## Crystals that contain nickel: minimum optical phonon frequency and density of states near the Fermi level

Below are 12 crystals that contain nickel with their minimum optical phonon frequency and density of states near the Fermi level. The values come from calculations with r2SCAN, run in VASP.

| crystal | structure | min. optical phonon at Γ (cm⁻¹) | DOS within 0.2 eV of the Fermi level (states/eV per atom) |
|---|---|---|---|
| CrNi4 | I4/m | 207.5 | 1.191 |
| CoNiSi4 | P4/mmm | 192.4 | 0.173 |
| GaNi3 | Cu3Au type | 179.8 | 0.595 |
| Ni3Pd | Cu3Au type | 167.4 | 1.316 |
| InNiSb | half-Heusler | 140.2 | 0.345 |
| NiSn | NiAs type | 135.1 | 0.506 |
| MgNi3C | Pm-3m | 133.1 | 0.839 |
| CdNi3C | Pm-3m | 130.4 | 0.793 |
| NiPd2Sn | P4/mmm | 107.6 | 0.435 |
| NiRuGe2 | P4/mmm | 98.8 | 0.458 |
| CoNiTe2 | P-3m1 | 86.2 | 0.678 |
| Ni2CN | P4/mmm | -388.8 | 0.743 |

The largest value of the minimum optical phonon frequency is 207.5 cm⁻¹, for CrNi4. The smallest is -388.8 cm⁻¹, for Ni2CN. There is no clear link between the minimum optical phonon frequency and the density of states near the Fermi level here. Among the crystals, 3 contain carbon. On average, their minimum optical phonon frequency is -41.8 cm⁻¹. The remaining crystals average 146.1 cm⁻¹. The table lists imaginary phonon frequencies as negative numbers. So a negative value shows that the structure is not stable in this form.